Sheets that contain chlorine: ionisation energy, band gap and electron affinity

This page collects calculated ionisation energy, band gap and electron affinity for 13 sheets that contain chlorine. The calculations were carried out in VASP at the HSEsol level. The crystal structures had been relaxed with PBEsol before these calculations.

\begin{tabular}{lrrr}
\hline
crystal & ionisation energy (eV) & band gap (eV) & electron affinity (eV) \\
\hline
CdGeBr4Cl2 & 7.986 & 2.982 & 5.0 \\
CdGeBr2Cl4 & 8.288 & 3.460 & 4.8 \\
KBiCl4 & 8.133 & 3.585 & 4.5 \\
CoCl2 & 7.755 & 3.672 & 4.1 \\
LiBiCl4 & 8.131 & 3.763 & 4.4 \\
NiCl2 & 7.969 & 3.887 & 4.1 \\
CaHgCl4 & 8.582 & 3.933 & 4.6 \\
CdGeCl6 & 8.698 & 4.047 & 4.7 \\
BiCl3 & 8.438 & 4.309 & 4.1 \\
NiCl2O8 & 9.969 & 5.347 & 4.6 \\
CaCdCl4 & 8.985 & 5.559 & 3.4 \\
CaZnCl4 & 8.938 & 5.743 & 3.2 \\
YCl3 & 9.362 & 6.533 & 2.8 \\
\hline
\end{tabular}

For CdGeBr4Cl2, an electron affinity of 5.0 eV is calculated, which is the largest in the table. The smallest electron affinity is that of YCl3, 2.8 eV. Electron affinity and band gap tend to run in opposite directions: where the electron affinity is larger, the band gap is mostly smaller. This does not hold for every pair. NiCl2O8 has a larger electron affinity than CoCl2 (4.6 eV against 4.1 eV), but a larger band gap (5.347 eV against 3.672 eV). Likewise, CdGeCl6 is found to have a larger electron affinity than KBiCl4 (4.7 eV and 4.5 eV, respectively), yet a band gap that is larger (4.047 eV and 3.585 eV). The mean electron affinity is 4.8 eV for the 3 crystals that contain germanium and 4.0 eV for all others.